Overview of crystals of space group Cm with calculated density, mean nearest-neighbour distance and formation energy

The values in this table come from MACE-MPA-0+D3(BJ) calculations in MACE and cover the density, mean nearest-neighbour distance and formation energy of 8 crystals of space group Cm. Unlike the other columns, the mean atomic mass requires no calculation beyond the formula.

```
crystal      density (g/cm³)  mean nearest-neighbour distance (Å)  mean atomic mass (u)  formation energy (eV/atom)
Na2LiC3N3O3            1.835                                 1.49                    15                     -1.1172
Sc2SiSnO7              4.050                                 1.83                    32                     -2.9851
MgZn4CdO6              5.356                                 1.99                    41                     -1.6907
ZnCd3TeSe2S            5.401                                 2.51                    90                     -0.5477
In2GeSnO7              5.747                                 1.90                    48                     -1.7909
Hf2Sn2Se3S5            5.932                                 2.59                    83                     -1.0405
MoTeS                  6.560                                 2.51                    85                     -0.5805
LaLu5Al2O12            8.239                                 1.97                    63                     -3.7081
```

Of all entries, Hf2Sn2Se3S5 reaches the largest mean nearest-neighbour distance (2.59 Å), while Na2LiC3N3O3 shows the smallest (1.49 Å). Crystals with a higher mean atomic mass mostly have a larger mean nearest-neighbour distance as well. The tendency does not hold between ZnCd3TeSe2S and Hf2Sn2Se3S5: the mean atomic mass is 90 u for ZnCd3TeSe2S and 83 u for Hf2Sn2Se3S5, but the mean nearest-neighbour distance is 2.51 Å for ZnCd3TeSe2S and 2.59 Å for Hf2Sn2Se3S5, so ZnCd3TeSe2S has the smaller mean nearest-neighbour distance.

These results do not establish that every crystal listed can be synthesised. Some are known only as calculated structures.